Single layers: computed minimum direct gap and mean nearest-neighbour distance

Collected here are the minimum direct gap and mean nearest-neighbour distance of 8 single layers, as obtained from PBEsol calculations in VASP.

```
crystal      minimum direct gap (eV)  mean nearest-neighbour distance (Å)
KI                             4.109                                3.459
ScInSe3                        1.987                                2.659
AlBP2                          1.766                                1.963
SnAsSe                         1.759                                2.517
TaNbSe2S2I4                    1.424                                2.533
YAsTeSe2                       1.222                                2.774
InSbTe2S                       0.878                                2.831
Sb3AsTe3Se3                    0.784                                2.802
```

With 4.109 eV, KI shows the largest minimum direct gap of the set, whereas Sb3AsTe3Se3, at 0.784 eV, shows the smallest minimum direct gap. As far as this table shows, the mean nearest-neighbour distance cannot be told from the minimum direct gap. A mean minimum direct gap of 0.961 eV is found for the 3 crystals that contain tellurium, compared with 2.209 eV for the others.